For 12 crystals of four elements, the volume per atom and density were calculated with PBE, using the unnamed code. The table collects the results. The mean atomic mass in the table follows from the formula alone and needs no calculation. Densities from PBE are usually slightly too low, because its volumes come out slightly larger than measured.

```
crystal      structure  volume per atom (Å³)  density (g/cm³)  mean atomic mass (u)
Cd5Hg2Te6Se       Imm2                 35.39              6.1                   129
TaSiGe4Pb2       P-42m                 28.09              6.8                   114
CoNiAuSn          Pmmm                 14.79             12.2                   108
Al2In2Sb3As        R3m                 31.50              4.8                    90
Al4NiCuPt2        Amm2                 13.76              9.4                    78
Ga2In2As3N          Pm                 22.82              5.5                    76
ZrHfCN              Pm                 12.40              9.9                    74
HfTiPb2O6         Pmm2                 14.08              8.7                    74
CrWSi2Ge2         Amm2                 13.86              8.7                    73
TaCo4Ni3Si4         Pm                 11.65              8.4                    59
CsNbWO6           Imma                 16.03              5.8                    56
CsLiCdF4        P4/mmm                 20.90              3.7                    47
```

- Cd5Hg2Te6Se has the largest volume per atom in the table, 35.39 Å³, and TaCo4Ni3Si4 has the smallest, at 11.65 Å³.
- As a rule, though not without exceptions, a higher density goes with a smaller volume per atom in this table.
- The tendency does not hold for CoNiAuSn and TaCo4Ni3Si4. The density of CoNiAuSn is higher (12.2 g/cm³ against 8.4 g/cm³), but its volume per atom is larger (14.79 Å³ against 11.65 Å³).
- Although CoNiAuSn has the larger volume per atom, it is the denser of the two. Its heavier atoms, averaging 108 u against 59 u for TaCo4Ni3Si4, are the reason.
- For the volume per atom, the mean is 13.40 Å³ over the 3 crystals that contain nickel and 21.67 Å³ over all others.